**Films with (100) faces: minimum direct gap, ionisation energy and electron affinity**

The table lists the minimum direct gap, ionisation energy and electron affinity of 14 films with (100) faces, calculated with PBE0@PBE in GPAW 26.7.0. The geometries used here come from a relaxation with r2SCAN.

| crystal | crystal structure | film | minimum direct gap (eV) | ionisation energy (eV) | electron affinity (eV) |
|---|---|---|---|---|---|
| MgSb2O6(100) | P4_2/mnm | 4.7 Å | 4.2 | 9.770 | 5.6 |
| PbSbS2Br(100) | C2/m | 6.8 Å | 2.1 | 6.082 | 4.2 |
| InHO2(100) | Pmn2_1 | 10.0 Å | 4.1 | 8.158 | 4.2 |
| Ga3As2P(100) | I-4m2 | 10.0 Å | 2.6 | 5.763 | 3.6 |
| ZnCdTe2(100) | Pmn2_1 | 9.0 Å | 3.2 | 6.239 | 3.0 |
| InI(100) | Cmcm | 7.1 Å | 3.1 | 5.885 | 3.0 |
| BaCdAsF(100) | P4/nmm | 6.6 Å | 2.0 | 4.269 | 2.3 |
| SiO2(100) | P4_12_12 | 5.0 Å | 8.5 | 10.300 | 1.8 |
| SrBrF(100) | P4/nmm | 4.2 Å | 6.6 | 8.329 | 1.7 |
| HfO2(100) | C2/m | 18.9 Å | 6.1 | 7.289 | 1.4 |
| LaLuO3(100) | P2_1/m | 11.9 Å | 5.8 | 6.970 | 1.3 |
| Li2CN2(100) | I4/mmm | 7.3 Å | 5.2 | 6.077 | 0.8 |
| BaZrO3(100) | I4/mcm | 6.0 Å | 5.7 | 6.275 | 0.7 |
| BaClF(100) | P4/nmm | 8.7 Å | 7.0 | 7.710 | 0.7 |

Crystals with a larger minimum direct gap mostly have a higher ionisation energy as well. Counterexample: HfO2(100) and MgSb2O6(100). Minimum direct gap: 6.1 eV and 4.2 eV. Ionisation energy: 7.289 eV and 9.770 eV. So HfO2(100) has the larger minimum direct gap and yet the lower ionisation energy. The 6 crystals that contain oxygen have a mean ionisation energy of 8.127 eV, the others one of 6.294 eV.